Calculated density, band gap and mean nearest-neighbour distance of crystals of three elements

I calculated the density, band gap and mean nearest-neighbour distance of 12 crystals of three elements with PBEsol+D3, using SIESTA 5.4.2, and the values are collected below. Unlike the other columns, the mean atomic mass follows directly from the formula.

```
crystal                    density (g/cm³)  band gap (eV)  mean nearest-neighbour distance (Å)  mean atomic mass (u)
KNaSe (half-Heusler)                 2.517          2.181                               3.1148                    47
Ca2AsBr (R-3m)                       3.685          1.362                               2.9176                    59
K3AuO (Pm-3m)                        4.051          0.374                               2.7801                    66
ZnCd2Te3 (Pm)                        5.914          0.931                               2.6953                   112
Hg5TeSe4 (I-4m2)                     8.041          0.000                               2.6745                   145
Ca3SnO (Pm-3m)                       3.961          0.000                               2.5693                    51
Al3InAs4 (P-43m)                     4.270          1.477                               2.4856                    62
Al4AsP3 (P-43m)                      2.719          1.112                               2.3845                    34
ZnCd3O4 (P-43m)                      6.453          0.000                               2.0622                    58
SrSiO3 (cubic perovskite)            5.586          2.845                               1.9767                    33
MgAl2O4 (spinel)                     3.539          5.195                               1.9282                    20
AlCuO2 (P6_3/mmc)                    5.196          1.984                               1.8671                    31
```

The mean atomic mass and the mean nearest-neighbour distance tend to go together: a higher mean atomic mass mostly comes with a larger mean nearest-neighbour distance. An exception to this tendency: Hg5TeSe4 has a mean atomic mass of 145 u, above the 47 u of KNaSe, but its mean nearest-neighbour distance (2.6745 Å) is smaller than that of KNaSe (3.1148 Å).